Calculated density, mean nearest-neighbour distance and net spin moment per atom for crystals of space group P3m1

We calculated density, mean nearest-neighbour distance and net spin moment per atom for 10 crystals of space group P3m1 with rev-vdW-DF2, using VASP. The table gives the results. Mean atomic masses are taken from the formulas, not from the calculations.

```
crystal     mean atomic mass (u)  density (g/cm³)  mean nearest-neighbour distance (Å)  net moment per atom (μB)
Sc2MnGeTe5                    95            5.700                                 2.88                      0.55
MnIn2GeTe5                   111            6.420                                 2.87                      0.47
V4Ge3Sn2C3                    58            5.766                                 2.20                      0.22
VSnTe3Se                     105            6.419                                 2.81                      0.16
ReSnSe4                      103            7.297                                 2.63                      0.15
VMoTe3Se                     101            7.039                                 2.65                      0.14
NbReTe4                      132            8.422                                 2.76                      0.14
VMoTeSe2S                     77            6.199                                 2.51                      0.14
VWSeS3                        68            6.262                                 2.41                      0.12
Fe2PBr                        56            4.921                                 2.29                      0.01
```

Where the mean nearest-neighbour distance is larger, the mean atomic mass is mostly higher as well. An exception: the mean nearest-neighbour distance of Sc2MnGeTe5 is larger than that of NbReTe4 (2.88 Å against 2.76 Å), whereas its mean atomic mass is lower (95 u against 132 u). Of the crystals listed, Sc2MnGeTe5 has the largest mean nearest-neighbour distance (2.88 Å) and V4Ge3Sn2C3 the smallest mean nearest-neighbour distance (2.20 Å).